**Computed maximum zone-centre phonon frequency without LO shift and density of states near the Fermi level of crystals that contain antimony**

The table below lists 8 crystals that contain antimony with their maximum zone-centre phonon frequency without LO shift and density of states near the Fermi level, all calculated with r2SCAN in the unnamed code.

| crystal | max. phonon at Γ, no LO shift (cm⁻¹) | DOS within 0.2 eV of the Fermi level (states/eV per atom) |
|---|---|---|
| Al2In3SbN4 (Cm) | 665.1 | 0.10 |
| Cu3SbS4 (I-42m) | 316.9 | 0.14 |
| Cu2AgSbSe4 (I-42m) | 216.3 | 0.10 |
| Ta3Sb (Pm-3n) | 215.2 | 0.32 |
| GaAuPdSb (P3m1) | 181.4 | 0.33 |
| BaPtSb (P-6m2) | 172.7 | 0.62 |
| ThSbSe (P4/nmm) | 169.3 | 0.44 |
| InSb (CsCl type) | 68.0 | 0.55 |

Crystals with a higher maximum zone-centre phonon frequency without LO shift tend to have a lower density of states near the Fermi level, though not in every case. The trend does not hold for Cu3SbS4 and Cu2AgSbSe4. The maximum zone-centre phonon frequency without LO shift is 316.9 cm⁻¹ for Cu3SbS4 and 216.3 cm⁻¹ for Cu2AgSbSe4, while the density of states near the Fermi level is 0.14 states/eV per atom for Cu3SbS4, which is higher than the 0.10 states/eV per atom of Cu2AgSbSe4. The maximum zone-centre phonon frequency without LO shift is highest for Al2In3SbN4 (665.1 cm⁻¹) and lowest for InSb (68.0 cm⁻¹). For Cu2AgSbSe4 the maximum zone-centre phonon frequency without LO shift is 216.3 cm⁻¹ and for Ta3Sb it is 215.2 cm⁻¹, which is nearly the same. The densities of states near the Fermi level differ clearly, though, at 0.10 states/eV per atom and 0.32 states/eV per atom.